# Table of Debye temperature and elastic constant C11, crystals of four elements

All values below are calculated results, not measurements: Debye temperature and elastic constant C11 of 9 crystals of four elements, obtained with PET-OMat-S using UPET.

| crystal | elastic Debye temperature (K) | C11 (GPa) |
|---|---|---|
| Al3GaB2N6 (P31m) | 939 | 414.82 |
| LiMg4B3N6 (Im-3m) | 685 | 198.99 |
| V2CrWN2 (P4mm) | 557 | 436.37 |
| BaSrRu2O6 (Fm-3m) | 449 | 238.64 |
| ZrTaInC (P-6m2) | 373 | 240.83 |
| NbGaRhRu (P4mm) | 319 | 260.39 |
| KLiMnS2 (I-4m2) | 246 | 69.78 |
| LuZnInNi (F-43m) | 238 | 112.84 |
| In2AgAuPd2 (P-6m2) | 138 | 145.41 |

Debye temperature ranges from 138 K for In2AgAuPd2 to 939 K for Al3GaB2N6. In most cases, the crystal with the higher Debye temperature also has the higher elastic constant C11. The tendency breaks for LiMg4B3N6 and NbGaRhRu. Although the Debye temperature of LiMg4B3N6 (685 K) is higher than that of NbGaRhRu (319 K), the elastic constant C11 of LiMg4B3N6 (198.99 GPa) is lower than that of NbGaRhRu (260.39 GPa).